The table holds calculated mean nearest-neighbour distance and density for 13 crystals that contain tantalum. The method was MACE-MPA-0, and the program was MACE 0.3.16. Unlike the other values, the mean atomic mass follows directly from the formula.

\begin{tabular}{lrrr}
\hline
crystal & mean nearest-neighbour distance (Å) & mean atomic mass (u) & density (g/cm³) \\
\hline
Zr4TaC5 (I4/mmm) & 2.295 & 60.59 & 7.9 \\
TaFeN2 (P-6m2) & 2.180 & 66.20 & 10.6 \\
Sc2Ta2GaAs (F222) & 2.713 & 99.41 & 9.2 \\
TaAlW (P-6m2) & 2.655 & 130.59 & 13.4 \\
Ta2FeRuPb4O12 (I4/mmm) & 2.136 & 76.98 & 9.6 \\
ScTaO4 (P-1) & 1.981 & 48.32 & 7.1 \\
Ta6WSi7 (C2/m) & 2.473 & 104.72 & 11.0 \\
TiTaO4 (I4\_1md) & 2.001 & 48.80 & 7.1 \\
TaAsP (C2/m) & 2.488 & 95.62 & 9.4 \\
TaW (Amm2) & 2.760 & 182.39 & 17.7 \\
Ta4BC (I422) & 2.441 & 124.44 & 15.5 \\
TaSi4Ge4C (Imm2) & 2.265 & 59.58 & 5.1 \\
LuTaGe2O6 (Fm-3m) & 2.188 & 59.72 & 7.1 \\
\hline
\end{tabular}

The mean nearest-neighbour distance ranges from 1.981 Å for ScTaO4 to 2.760 Å for TaW. There is a trend. A higher mean atomic mass tends to go with a larger mean nearest-neighbour distance. The trend has exceptions. One is Ta2FeRuPb4O12. Its mean atomic mass is 76.98 u, above the 59.58 u of TaSi4Ge4C. But its mean nearest-neighbour distance, 2.136 Å, is smaller than the 2.265 Å of TaSi4Ge4C. The tendency fails for Ta4BC and Sc2Ta2GaAs too. For Ta4BC, the mean atomic mass is 124.44 u. For Sc2Ta2GaAs, it is 99.41 u. So Ta4BC has the higher mean atomic mass. But the mean nearest-neighbour distance of Ta4BC is 2.441 Å, and that of Sc2Ta2GaAs is 2.713 Å. The mean nearest-neighbour distance of Ta4BC is therefore smaller.